Table of band gap and mean nearest-neighbour distance for films with (11-20) faces

Below are the band gap and mean nearest-neighbour distance of 12 films with (11-20) faces. All values were calculated with LDA, using GPAW 26.7.0.

| crystal | crystal structure | film | band gap (eV) | mean nearest-neighbour distance (Å) |
|---|---|---|---|---|
| AlGaSbAs(11-20) | P3m1 | 4.1 Å | 1.57 | 2.43 |
| HfTiN2(11-20) | P-6m2 | 9.0 Å | 0.00 | 2.07 |
| AgAu2Sn(11-20) | P-6m2 | 4.2 Å | 0.00 | 2.67 |
| Zn2AsBr(11-20) | R3m | 6.1 Å | 1.38 | 2.36 |
| TaPbSe2(11-20) | P-6m2 | 8.5 Å | 0.00 | 2.62 |
| SrHfN2(11-20) | R-3m | 4.9 Å | 0.17 | 2.23 |
| NaBiF4(11-20) | R-3m | 8.0 Å | 4.26 | 2.21 |
| AlBAs2(11-20) | R3m | 5.5 Å | 0.45 | 2.07 |
| Hg2TeSe(11-20) | P3m1 | 4.4 Å | 1.47 | 2.58 |
| NaAlSeS(11-20) | R3m | 16.2 Å | 1.79 | 2.47 |
| Sr2CaF6(11-20) | P-3m1 | 3.9 Å | 6.01 | 2.27 |
| CsICl2(11-20) | R-3m | 6.0 Å | 2.17 | 2.76 |

SrHfN2(11-20) and NaBiF4(11-20) have nearly the same mean nearest-neighbour distance (2.23 Å and 2.21 Å) but clearly different values of band gap (0.17 eV and 4.26 eV). No clear connection between the mean nearest-neighbour distance and the band gap can be seen here.